The table lists the elastic constant C13 and elastic constant C12 of 8 crystals of space group P4/mmm, calculated with SevenNet-l3i5 in SevenNet 0.13.0.

| crystal | C13 (GPa) | C12 (GPa) |
|---|---|---|
| Sn2SeS | 21.94 | 58.2 |
| RbKZn2F6 | 46.02 | 46.6 |
| Ba2ScTaO6 | 76.70 | 86.8 |
| SrTiAl2O6 | 120.29 | 182.1 |
| MnFeNi6 | 145.52 | 79.3 |
| Al4Co3Pt | 161.27 | 153.8 |
| AlNi2Cu | 161.28 | 138.7 |
| Al2Ni9Ge | 164.77 | 165.9 |

The elastic constant C12 ranges from 46.6 GPa for RbKZn2F6 to 182.1 GPa for SrTiAl2O6. A higher elastic constant C12 tends to come with a higher elastic constant C13. SrTiAl2O6 and AlNi2Cu go against this. SrTiAl2O6 has the higher elastic constant C12 (182.1 GPa against 138.7 GPa), yet its elastic constant C13, 120.29 GPa, is lower than that of AlNi2Cu, 161.28 GPa. The 4 crystals that contain aluminium have a mean elastic constant C12 of 160.1 GPa, the others one of 67.7 GPa.